Mean nearest-neighbour distance, density and formation energy for a set of crystals of space group P3m1

For 7 crystals of space group P3m1, the mean nearest-neighbour distance, density and formation energy were calculated with SevenNet-l3i5 using SevenNet, and the results are collected in the following table. No calculation is needed for the mean atomic mass, which is given by the formula.

```
crystal      mean atomic mass (u)  mean nearest-neighbour distance (Å)  density (g/cm³)  formation energy (eV/atom)
CsRbGeF6                    45.00                                 2.12            3.954                       −2.80
Zn3SeS2                     56.54                                 2.38            4.392                       −0.77
TiTa2AlCo8                  75.68                                 2.45           10.169                       −0.31
Si2Ge3Sn3                   78.77                                 2.56            4.835                        0.10
Ga2InSbAs2                  87.64                                 2.56            5.269                       −0.22
ScZrHf3AlN2                 90.83                                 2.45            9.042                       −1.04
MgHg2SeS2                   94.76                                 2.58            5.829                       −0.54
```

With 2.58 Å, MgHg2SeS2 shows the largest mean nearest-neighbour distance of the set, whereas CsRbGeF6, at 2.12 Å, shows the smallest mean nearest-neighbour distance. A tendency can be seen for the mean atomic mass to be higher in crystals whose mean nearest-neighbour distance is larger. Compared with ScZrHf3AlN2, Si2Ge3Sn3 has the larger mean nearest-neighbour distance (2.56 Å against 2.45 Å). Even so, its mean atomic mass is lower: 78.77 u against 90.83 u.

It should be kept in mind that such calculations say nothing about whether every one of these crystals can be made. Some exist only on paper.